Calculated bulk modulus and lattice parameter a are given for 8 crystals with the rock-salt structure, using optPBE-vdW as implemented in VASP 6.6.1.

```
crystal  bulk modulus (GPa)  a (Å)
BaO                    71.2  5.575
SrO                    87.5  5.206
PbO                    87.9  5.278
CaO                   108.0  4.838
CdO                   126.4  4.791
MgO                   154.9  4.245
CO                    162.6  4.011
BeO                   238.6  3.660
```

Among all entries, BaO has the largest lattice parameter a at 5.575 Å, while BeO has the smallest at 3.660 Å. Crystals with a larger lattice parameter a tend to have a lower bulk modulus.

This does not hold for PbO and SrO: PbO has the larger lattice parameter a (5.278 Å against 5.206 Å), but its bulk modulus is higher (87.9 GPa against 87.5 GPa). Replacing one element by its heavier group neighbour raises lattice parameter a each time: BeO 3.660 Å, MgO 4.245 Å, CaO 4.838 Å, SrO 5.206 Å, BaO 5.575 Å.